In this table you will find 8 crystals that contain oxygen. I computed their minimum direct gap and minimum optical phonon frequency with PBE+D3(BJ), running CP2K.

| crystal | structure | minimum direct gap (eV) | min. optical phonon at Γ (cm⁻¹) |
|---|---|---|---|
| LiBiO2 | R-3m | 1.3 | -133.0 |
| CsLuS2O8 | C2/m | 5.6 | -83.8 |
| KBiO2 | R-3m | 1.7 | 60.9 |
| LaLuO3 | P3m1 | 4.4 | 100.7 |
| LaCuO2 | R-3m | 2.7 | 108.6 |
| MgZnSn2O6 | R3 | 1.8 | 122.4 |
| TeO3 | R-3c | 0.5 | 157.2 |
| CeO2 | fluorite | 2.2 | 297.5 |

Here minimum optical phonon frequency and minimum direct gap do not follow each other in any obvious way. The minimum optical phonon frequency ranges from -133.0 cm⁻¹ for LiBiO2 up to 297.5 cm⁻¹ for CeO2. I follow the usual convention here and print imaginary phonon frequencies with a minus sign. Whenever one appears, the structure in this form is not stable.